**Data memo: density of states near the Fermi level and mean nearest-neighbour distance of crystals of space group Pmmm that contain carbon**

Calculations with PBE in GPAW 26.7.0 gave the density of states near the Fermi level and mean nearest-neighbour distance shown below for 8 crystals of space group Pmmm that contain carbon. The column for mean atomic mass follows directly from each formula and involves no calculation of the crystal.

| crystal | mean atomic mass (u) | DOS within 0.2 eV of the Fermi level (states/eV per atom) | mean nearest-neighbour distance (Å) |
|---|---|---|---|
| Cu3CS | 46.94 | 0.7 | 2.080 |
| Cu3SeC | 56.32 | 0.8 | 2.103 |
| Cu3TeC | 66.05 | 0.7 | 2.132 |
| Zr3Ti3In2C2 | 67.09 | 0.7 | 2.364 |
| Ta3NbC4 | 85.47 | 0.3 | 2.232 |
| Cd3SeC | 85.64 | 0.1 | 2.395 |
| Cd3TeC | 95.37 | 0.2 | 2.437 |
| Hf4CN3 | 96.00 | 0.3 | 2.275 |

The mean nearest-neighbour distance ranges from 2.080 Å for Cu3CS to 2.437 Å for Cd3TeC. Sorting by mean atomic mass shows a tendency: a higher mean atomic mass is usually paired with a larger mean nearest-neighbour distance. Compare Hf4CN3 and Cd3SeC. The mean atomic mass is 96.00 u for Hf4CN3 and 85.64 u for Cd3SeC, and the mean nearest-neighbour distance is 2.275 Å for Hf4CN3 and 2.395 Å for Cd3SeC. The crystal with the higher mean atomic mass thus has the smaller mean nearest-neighbour distance, against the tendency.